The mean nearest-neighbour distance, density and lattice parameter c of crystals of space group Pmmn that contain silver

Here we summarize EAM calculations in LAMMPS of the mean nearest-neighbour distance, density and lattice parameter c for 6 crystals of space group Pmmn that contain silver. Unlike the other columns, the mean atomic mass is taken from the formula rather than calculated.

```
crystal	mean atomic mass (u)	mean nearest-neighbour distance (Å)	density (g/cm³)	c (Å)
Ag3Au	130.1	2.8525	12.8	5.002
AgPd	107.1	2.7869	11.3	4.893
TiAgPd2	92.1	2.8069	9.4	4.872
AlAg3	87.6	2.8556	8.5	4.964
CuAg	85.7	2.7000	9.5	4.773
Co3Ag	71.2	2.5514	9.2	4.633
```

Of all the crystals listed, AlAg3 has the largest mean nearest-neighbour distance (2.8556 Å) and Co3Ag the smallest (2.5514 Å). On the whole, a larger mean nearest-neighbour distance goes with a larger lattice parameter c, but not in every case. Compare TiAgPd2 and AgPd. The mean nearest-neighbour distance is larger for TiAgPd2 (2.8069 Å against 2.7869 Å), but the lattice parameter c of TiAgPd2 is smaller (4.872 Å against 4.893 Å), contrary to the trend.